Basal-plane lattice thermal conductivity at 300 K, elastic constant C11, longitudinal speed of sound and estimated Vickers hardness of crystals that contain aluminium: calculated values

Listed below are 7 crystals that contain aluminium together with their basal-plane lattice thermal conductivity at 300 K, elastic constant C11, longitudinal speed of sound and estimated Vickers hardness. These quantities were computed with PBEsol, and the calculations were run in VASP.

```
crystal      structure  basal-plane lattice thermal conductivity at 300 K (W/(m K))  C11 (GPa)  longitudinal speed of sound (km/s)  estimated Vickers hardness (GPa)
AlBSbAs            R3m                                                            7      161.6                               5.707                               8.1
AlInP2             R3m                                                           40      133.8                               5.841                               5.7
Al3GaInSb5         R3m                                                           15       91.3                               4.258                               4.1
Al2GaInSb4        P3m1                                                           13       86.0                               4.108                               3.8
Al2GaIn2Sb5        R3m                                                           12       84.1                               3.975                               3.7
AlGaIn2Sb4         R3m                                                           12       81.8                               3.842                               3.6
AlIn4Sb5           R3m                                                           10       76.0                               3.677                               3.3
```

Without a single exception, the ranking of the crystals by estimated Vickers hardness matches their ranking by elastic constant C11. The highest elastic constant C11 in the table belongs to AlBSbAs, with 161.6 GPa. The lowest elastic constant C11 is that of AlIn4Sb5, with 76.0 GPa.